**Calculated density and mean nearest-neighbour distance of crystals of space group Pmm2 that contain platinum**

Using UPET with PET-OMat-S, we calculated the density and mean nearest-neighbour distance of 17 crystals of space group Pmm2 that contain platinum. Here are the numbers. The mean atomic mass needs no calculation of this kind, since the formula fixes it.

| crystal | mean atomic mass (u) | density (g/cm³) | mean nearest-neighbour distance (Å) |
|---|---|---|---|
| PtIr5W6 | 188.3 | 20.52 | 2.73 |
| InTlPt10AsP | 169.7 | 16.92 | 2.57 |
| CoCuAuPt | 128.6 | 15.04 | 2.64 |
| Ag2Pt2WMo3 | 134.7 | 14.11 | 2.74 |
| Fe3CoNi4Pt4 | 103.5 | 13.39 | 2.57 |
| Fe3CoAg4Pt4 | 119.9 | 13.12 | 2.71 |
| Zn3Pt3Bi2 | 149.9 | 13.08 | 2.67 |
| In2Cd3Pt3 | 144.0 | 12.59 | 2.89 |
| Fe2PdPt | 103.3 | 12.34 | 2.66 |
| Zn3Pt3Sb2 | 128.1 | 11.99 | 2.68 |
| Pt2SiGe | 122.7 | 11.80 | 2.53 |
| Ni6PtRu | 81.0 | 11.34 | 2.53 |
| Fe2Ni3Pd2Pt | 87.0 | 11.16 | 2.59 |
| LaPt2GeSn | 144.1 | 11.09 | 2.74 |
| CoNi6Pt | 75.8 | 10.94 | 2.48 |
| Al6Co2NiCuPt2 | 66.0 | 8.38 | 2.52 |
| CoPtIrRuSi8 | 64.3 | 7.12 | 2.38 |

Looking at the mean nearest-neighbour distance, In2Cd3Pt3 comes out on top with 2.89 Å, and CoPtIrRuSi8 comes last with 2.38 Å. Crystals with a higher mean atomic mass tend to have a larger mean nearest-neighbour distance as well, though not in every case. One exception is InTlPt10AsP compared with Fe3CoAg4Pt4: InTlPt10AsP has the higher mean atomic mass of the two (169.7 u against 119.9 u), yet its mean nearest-neighbour distance is smaller (2.57 Å against 2.71 Å). Whether all of these crystals can be made is not something these calculations show, and a few exist only on paper.